Calculated band gap, effective hole mass and ionisation energy of single layers

With optB86b-vdW in VASP, the band gap, effective hole mass and ionisation energy were calculated for 6 single layers, and the table collects the results. All structures used here had previously been relaxed with PBE.

```
crystal  band gap (eV)  hole mass (mₑ)  ionisation energy (eV)
PbPS3             2.05           4.913                   6.252
SnPS3             1.60           3.164                   5.948
BiSbSe3           0.64           0.876                   5.884
SiPS3             1.50           0.682                   5.616
ZrHfS4            1.19           0.260                   6.564
HfTiS4            0.46           0.195                   6.242
```

A larger effective hole mass mostly goes with a larger band gap. A counterexample is BiSbSe3, whose effective hole mass of 0.876 mₑ is larger than the 0.682 mₑ of SiPS3, while its band gap, 0.64 eV, is smaller than the 1.50 eV found for SiPS3. In the table, the largest effective hole mass belongs to PbPS3 (4.913 mₑ) and the smallest effective hole mass to HfTiS4 (0.195 mₑ).